Below are 7 crystals with the spinel structure. For each, density and band gap were computed with PBE in the unnamed code.

| crystal | density (g/cm³) | band gap (eV) |
|---|---|---|
| Hf2SiO4 | 9.160 | 0.00 |
| HfPd2N4 | 8.800 | 1.13 |
| FePb2O4 | 8.031 | 0.00 |
| In2CdO4 | 6.666 | 0.91 |
| CaIr2S4 | 6.348 | 1.32 |
| MgNb2O4 | 5.511 | 0.00 |
| SrTi2O4 | 4.432 | 0.00 |

The band gap does not follow the density in any clear way.